## Overview of maximum zone-centre phonon frequency without LO shift and volume per atom in crystals of two elements

For 13 crystals of two elements, we calculated the maximum zone-centre phonon frequency without LO shift and volume per atom with rev-vdW-DF2 in VASP 6.6.1, and the results are collected below.

| crystal | structure | max. phonon at Γ, no LO shift (cm⁻¹) | volume per atom (Å³) |
|---|---|---|---|
| SiI4 | P-43m | 368.50 | 43.29 |
| SrBr2 | rutile | 147.87 | 38.80 |
| BaSn2 | CdI2 type | 150.26 | 35.34 |
| PbS | rock salt | 69.03 | 26.52 |
| ReTe2 | P6_3/mmc | 212.58 | 26.06 |
| PdTe2 | CdI2 type | 177.29 | 24.70 |
| BiP5 | Cm | 422.75 | 21.22 |
| ZnCl2 | CdI2 type | 250.71 | 21.17 |
| LiCl | I4/mmm | 273.75 | 19.83 |
| Al2Pd | antifluorite | 275.91 | 17.28 |
| Li2S | antifluorite | 382.29 | 15.39 |
| GaN | Fmm2 | 713.58 | 13.76 |
| SiO2 | CdI2 type | 821.76 | 9.54 |

On the whole, crystals with a higher maximum zone-centre phonon frequency without LO shift have a smaller volume per atom, though the trend is not strict. Comparing SiI4 and PdTe2 shows an exception. The maximum zone-centre phonon frequency without LO shift is higher for SiI4 (368.50 cm⁻¹) than for PdTe2 (177.29 cm⁻¹). The volume per atom, however, is larger for SiI4 (43.29 Å³) than for PdTe2 (24.70 Å³).